For this report, 16 films that contain gallium were studied. Their ionisation energy, band gap and electron affinity, as calculated with PBE in VASP 6.6.1, are shown in the table.

```
crystal	crystal structure	film	ionisation energy (eV)	band gap (eV)	electron affinity (eV)
Ga5SbAs4(010)	Cm	8.3 Å	4.86	1.0	3.8
Al2Ga3Sb5(11-20)	–	9 Å, Sb at the surface	4.66	0.7	3.9
Al5Ga5In5Sb6As9(010)	–	10 Å, Sb at the surface	4.36	0.3	4.1
Ga3AlAs4(010)	Cm	8.1 Å	5.26	1.4	3.8
CaGa2GeTe(11-20)	P6_3mc	4.2 Å	4.24	0.7	3.6
AlGaIn2P4(11-20)	P3m1	4.0 Å	5.72	2.0	3.7
Al2GaInN4(010)	Cm	6.5 Å	5.60	1.6	4.0
LaGaO3(11-20)	R-3c	11.2 Å	6.11	2.6	3.5
AlGaO3(100)	C2/m	5.2 Å	6.71	2.3	4.4
Ga2BiSb(11-20)	R3m	4.5 Å	4.59	0.8	3.8
Al3GaInAs5(11-20)	R3m	8.2 Å	5.18	1.1	4.0
Al3Ga2Sb5(010)	Cm	4.4 Å	5.01	1.2	3.8
Al4Ga6Bi5Sb5(11-20)	–	9 Å, Bi at the surface	4.21	0.5	3.7
Al2GaAs3(010)	Imm2	6.1 Å	5.17	0.3	4.8
AlGa2P3(010)	–	12 Å, P at the surface	5.50	1.2	4.3
GaIn2As2P(100)	Imm2	6.3 Å	4.99	0.5	4.5
```

With 5.26 eV and 5.17 eV, Ga3AlAs4(010) and Al2GaAs3(010) are very close in ionisation energy. Their band gap, however, is 1.4 eV for Ga3AlAs4(010) and 0.3 eV for Al2GaAs3(010). When the crystals are compared, those with a higher ionisation energy usually also show a larger band gap, though there may be exceptions. Al2GaAs3(010) and Ga2BiSb(11-20) go against this tendency. Al2GaAs3(010) has the higher ionisation energy of the two (5.17 eV against 4.59 eV), but its band gap (0.3 eV) is smaller than that of Ga2BiSb(11-20) (0.8 eV).